I ran PBEsol+DMFT calculations in w2dynamics 1.1.5 on the bands of Quantum ESPRESSO 7.5 for 12 crystals of three elements, and the table gives the resulting maximum lasting d-shell moment, Sommerfeld coefficient and quasiparticle mass enhancement. The geometries used here come from an earlier relaxation with r2SCAN. DMFT describes the paramagnet at 600 K.

| crystal | structure | max. lasting moment of a d shell (μB) | Sommerfeld coefficient γ (mJ/(K²·mol of atoms)) | mass enhancement |
|---|---|---|---|---|
| Ga2Ni9Ge | P-3m1 | 0.15 | 4.83 | 1.669 |
| V3GaCo4 | I4/mmm | 0.68 | 10.23 | 2.040 |
| ScFeCo | Imma | 1.33 | 12.16 | 2.448 |
| HfTiS2 | Imm2 | 0.08 | 0.30 | 1.139 |
| TiCu4Ir | F-43m | 0.19 | 2.60 | 1.081 |
| Ti3CN2 | Immm | 0.09 | 0.97 | 1.136 |
| Ni5AuSn6 | R-3 | 0.07 | 1.17 | 1.201 |
| FeCo8Ni3 | P-31m | 1.75 | 15.43 | 2.287 |
| LuInCo2 | Pmma | 0.91 | 13.91 | 2.422 |
| Al2W5Mo | P-4m2 | 0.03 | 1.04 | 1.017 |
| Cr3W2N5 | P-6m2 | 1.73 | 3.84 | 2.056 |
| TiRuO4 | P2_1/c | 1.20 | 5.13 | 2.455 |

Crystals with a larger maximum lasting d-shell moment tend to have a larger Sommerfeld coefficient as well, although the trend is not strict. Compare Cr3W2N5 with V3GaCo4. The maximum lasting d-shell moment is 1.73 μB for Cr3W2N5 and 0.68 μB for V3GaCo4, so it is larger for Cr3W2N5, yet the Sommerfeld coefficient of Cr3W2N5, 3.84 mJ/(K²·mol of atoms), is smaller than the 10.23 mJ/(K²·mol of atoms) of V3GaCo4.

Likewise, HfTiS2 has a larger maximum lasting d-shell moment than Al2W5Mo (0.08 μB compared with 0.03 μB), while the Sommerfeld coefficient of HfTiS2, 0.30 mJ/(K²·mol of atoms), is smaller than the 1.04 mJ/(K²·mol of atoms) found for Al2W5Mo. A mean maximum lasting d-shell moment of 1.17 μB is found for the 4 crystals that contain cobalt, compared with 0.44 μB for the remainder. Although the maximum lasting d-shell moment is almost identical for FeCo8Ni3 (1.75 μB) and Cr3W2N5 (1.73 μB), the Sommerfeld coefficient differs markedly: 15.43 mJ/(K²·mol of atoms) against 3.84 mJ/(K²·mol of atoms). Al2W5Mo shows the smallest maximum lasting d-shell moment (0.03 μB), and FeCo8Ni3 the largest (1.75 μB).